For this table we took 10 crystals of three elements and ran mBEEF calculations in VASP 6.6.1 to get their volume per atom, band gap and density. The mean atomic mass in the table was not a calculated result. It followed directly from the formula.

| crystal | volume per atom (Å³) | mean atomic mass (u) | band gap (eV) | density (g/cm³) |
|---|---|---|---|---|
| Ta2Al3Pt (R-3m) | 15.1 | 106.3 | 0.00 | 11.679 |
| MnNi4Ge3 (Im-3m) | 12.1 | 63.4 | 0.00 | 8.733 |
| HfNbO4 (P-42_1m) | 12.1 | 55.9 | 0.00 | 7.677 |
| ZrGa5Co (P4/mmm) | 15.8 | 71.3 | 0.00 | 7.509 |
| LiTaO3 (R3c) | 10.4 | 47.2 | 4.40 | 7.500 |
| GaIn3N4 (P-43m) | 14.5 | 58.8 | 0.27 | 6.741 |
| AlIn3N4 (P-43m) | 14.2 | 53.4 | 0.86 | 6.267 |
| BaScO3 (cubic perovskite) | 14.9 | 46.1 | 0.00 | 5.128 |
| Si6GeC5 (P31m) | 11.6 | 25.1 | 2.00 | 3.580 |
| NaLi2As (Heusler) | 15.9 | 27.9 | 1.79 | 2.910 |

When we lined up band gap against mean atomic mass, the crystals with a larger band gap mostly had a lower mean atomic mass, though not in every case. GaIn3N4 and BaScO3 were among the cases that broke the trend. With 0.27 eV, GaIn3N4 had a band gap that was larger than the 0.00 eV of BaScO3, and still its mean atomic mass of 58.8 u was higher than the 46.1 u of BaScO3. We saw the same thing again with LiTaO3 and NaLi2As. Of the two, LiTaO3 had the larger band gap (4.40 eV versus 1.79 eV), and still it had the higher mean atomic mass, 47.2 u versus 27.9 u.